Computed minimum direct gap, mean nearest-neighbour distance and formation energy of crystals of space group Cm that contain phosphorus

All values in the table below are results of calculations with PBEsol in GPAW 26.7.0. They give the minimum direct gap, mean nearest-neighbour distance and formation energy of 15 crystals of space group Cm that contain phosphorus.

| crystal | minimum direct gap (eV) | mean nearest-neighbour distance (Å) | formation energy (eV/atom) |
|---|---|---|---|
| Al5As3P2 | 1.71 | 2.399 | -0.49 |
| Al5In3Sb4As2P2 | 0.50 | 2.515 | -0.20 |
| AlSbP2 | 0.62 | 2.414 | -0.11 |
| Al2GaInP4 | 1.67 | 2.382 | -0.43 |
| Al2InAsP2 | 1.59 | 2.408 | -0.42 |
| Al3SbAsP | 0.80 | 2.438 | -0.35 |
| AlGa6As5P2 | 0.89 | 2.418 | -0.34 |
| Al5InAs2P4 | 1.71 | 2.400 | -0.46 |
| Al2In3As2P3 | 0.91 | 2.443 | -0.33 |
| In4AsP3 | 0.38 | 2.552 | -0.21 |
| B5P4N | 1.09 | 1.809 | -0.39 |
| Al6Sb3AsP2 | 0.40 | 2.463 | -0.26 |
| Al2B3P5 | 0.64 | 2.051 | -0.28 |
| Al3In3As2P4 | 1.34 | 2.433 | -0.35 |
| BaSrP2O6 | 1.52 | 1.783 | -2.40 |

Crystals with a higher formation energy tend to have a larger mean nearest-neighbour distance as well. The tendency does not hold for AlSbP2 and Al2In3As2P3. With a formation energy of -0.11 eV/atom, AlSbP2 exceeds Al2In3As2P3 (-0.33 eV/atom), but the mean nearest-neighbour distance of AlSbP2, 2.414 Å, is smaller than that of Al2In3As2P3, 2.443 Å. Another case of this kind concerns Al2B3P5 and Al2InAsP2. Although the formation energy of Al2B3P5 (-0.28 eV/atom) is higher than that of Al2InAsP2 (-0.42 eV/atom), the mean nearest-neighbour distance of Al2B3P5, 2.051 Å, is smaller than the 2.408 Å found for Al2InAsP2. Of all crystals listed, In4AsP3 has the largest mean nearest-neighbour distance (2.552 Å) and BaSrP2O6 the smallest (1.783 Å).